Computed density, band gap and lattice parameter a of selected crystals of space group P-43m that contain sulfur

For 8 crystals of space group P-43m that contain sulfur, the density, band gap and lattice parameter a given below were obtained from AM05 calculations performed in SIESTA.

```
crystal  density (g/cm³)  band gap (eV)   a (Å)
NbCu3S4            4.167           1.72  5.4746
Zn4SeS3            4.411           2.02  5.4781
Zn4Se3S            4.951           1.57  5.6244
ZnCd3S4            4.654           1.46  5.7431
Hg4SeS3            7.460           0.00  6.0147
Hg3PbS4            7.083           0.87  6.0342
HgPb3S4            5.976           0.21  6.4157
Cs4MoS4            3.663           0.28  6.9972
```

In most cases, the band gap is smaller where the lattice parameter a is larger. Cs4MoS4 and Hg4SeS3 run counter to this trend. The lattice parameter a is 6.9972 Å for Cs4MoS4 and 6.0147 Å for Hg4SeS3, whereas the band gap is 0.28 eV and 0.00 eV, so that the band gap of Cs4MoS4 is larger despite its larger lattice parameter a. The 3 crystals that contain zinc have a mean band gap of 1.68 eV, the others one of 0.62 eV. Although the lattice parameter a of Hg4SeS3 (6.0147 Å) is close to that of Hg3PbS4 (6.0342 Å), the band gap is 0.00 eV for Hg4SeS3 and 0.87 eV for Hg3PbS4. Among the entries, the largest band gap belongs to Zn4SeS3, at 2.02 eV, and the smallest to Hg4SeS3, at 0.00 eV.